# Crystals that contain cadmium compared by volume per atom and band gap

For 6 crystals that contain cadmium, the volume per atom and band gap below were computed with PBEsol using VASP. Mean atomic mass comes from the formula, not from the calculations.

```
crystal           structure  volume per atom (Å³)  mean atomic mass (u)  band gap (eV)
MgCd2                  C2/m                 20.56                  83.0           0.00
CsCdI3     cubic perovskite                 40.98                 125.2           0.00
CdCo2SiO6             P-3m1                  9.86                  35.4           0.00
Cd2Co3O5              I-4m2                 12.76                  48.2           0.00
Cd7Pd3                Im-3m                 20.40                 110.6           0.00
GaCd                   Pnma                 20.38                  91.1           0.00
```

The mean atomic mass mostly rises with the volume per atom: a larger volume per atom tends to come with a higher mean atomic mass. The trend fails for MgCd2 against Cd7Pd3. With the larger volume per atom (20.56 Å³ against 20.40 Å³), MgCd2 has the lower mean atomic mass (83.0 u against 110.6 u).

Calculated with PBEsol, band gaps usually come out smaller than measured.